# Computed density and volume per atom of crystals of four elements

For 8 crystals of four elements, I calculated the density and volume per atom with PET-OMat-S in UPET 0.3.1, and the results are in the table below. Unlike the other columns, the mean atomic mass is simply worked out from the formula.

```json
[
  {"crystal": "Nb2CrWN4", "structure": "Fmm2", "density (g/cm³)": 9.72, "mean atomic mass (u)": 60, "volume per atom (Å³)": 10.201},
  {"crystal": "Sr2CoMoO6", "structure": "Fm-3m", "density (g/cm³)": 5.58, "mean atomic mass (u)": 43, "volume per atom (Å³)": 12.685},
  {"crystal": "Al3CoCuRu", "structure": "Amm2", "density (g/cm³)": 6.57, "mean atomic mass (u)": 51, "volume per atom (Å³)": 12.823},
  {"crystal": "NbAl2Ni4Mo", "structure": "P4/mmm", "density (g/cm³)": 7.54, "mean atomic mass (u)": 60, "volume per atom (Å³)": 13.151},
  {"crystal": "InBAsP", "structure": "Ima2", "density (g/cm³)": 4.96, "mean atomic mass (u)": 58, "volume per atom (Å³)": 19.396},
  {"crystal": "Ta2NbVS8", "structure": "Pmmm", "density (g/cm³)": 5.26, "mean atomic mass (u)": 64, "volume per atom (Å³)": 20.062},
  {"crystal": "Li6Sb2SeS5", "structure": "P1", "density (g/cm³)": 2.93, "mean atomic mass (u)": 37, "volume per atom (Å³)": 21.217},
  {"crystal": "Li3TaTe2Se2", "structure": "Cmm2", "density (g/cm³)": 3.77, "mean atomic mass (u)": 77, "volume per atom (Å³)": 33.871}
]
```

Li3TaTe2Se2 has the largest volume per atom in the table, at 33.871 Å³, and Nb2CrWN4 the smallest, at 10.201 Å³. Crystals with a larger volume per atom mostly have a lower density, though not in every case.

NbAl2Ni4Mo doesn't follow this. Its volume per atom is larger than that of Sr2CoMoO6 (13.151 Å³ against 12.685 Å³), yet its density, 7.54 g/cm³, is higher than the 5.58 g/cm³ of Sr2CoMoO6. Because density is mean atomic mass over volume per atom, the heavier atoms of NbAl2Ni4Mo (60 u on average, against 43 u for Sr2CoMoO6) outweigh its larger volume per atom. That is why NbAl2Ni4Mo is the denser one.